The following table holds the volume per atom and minimum direct gap of 10 crystals of four elements. The values come from calculations in VASP with r2SCAN.

\begin{tabular}{lrr}
\hline
crystal & volume per atom (Å³) & minimum direct gap (eV) \\
\hline
AlGaAg2Te4 (I-4) & 30.668 & 1.143 \\
NaAuBrCl (R3m) & 28.816 & 0.288 \\
AlIn3AsP3 (P3m1) & 24.993 & 1.068 \\
NaCa4AsO3 (P-6m2) & 23.282 & 1.392 \\
ZnGa4As4S (R3m) & 22.195 & 1.020 \\
AlIn3As2N2 (C2) & 19.479 & 0.303 \\
CaPb2TeO6 (Fm-3m) & 14.108 & 3.058 \\
YAlGa2N4 (C2/m) & 10.873 & 2.394 \\
ScAlGa2O6 (P-6m2) & 10.610 & 3.240 \\
Li3In2CoO6 (C2/m) & 9.989 & 2.202 \\
\hline
\end{tabular}

In most cases, a larger minimum direct gap goes with a smaller volume per atom. The tendency does not hold for AlGaAg2Te4 compared with AlIn3As2N2. Although the minimum direct gap of AlGaAg2Te4 is larger, at 1.143 eV against 0.303 eV, its volume per atom of 30.668 Å³ is larger than the 19.479 Å³ of AlIn3As2N2. CaPb2TeO6 and Li3In2CoO6 form another exception. Of the two, CaPb2TeO6 has the larger minimum direct gap, 3.058 eV against 2.202 eV, but its volume per atom of 14.108 Å³ is larger than the 9.989 Å³ of Li3In2CoO6. In the table, the volume per atom of AlGaAg2Te4 (30.668 Å³) is the largest, and that of Li3In2CoO6 (9.989 Å³) the smallest. Splitting the table gives 4 crystals that contain oxygen, with a mean volume per atom of 14.497 Å³. The other crystals average 22.837 Å³.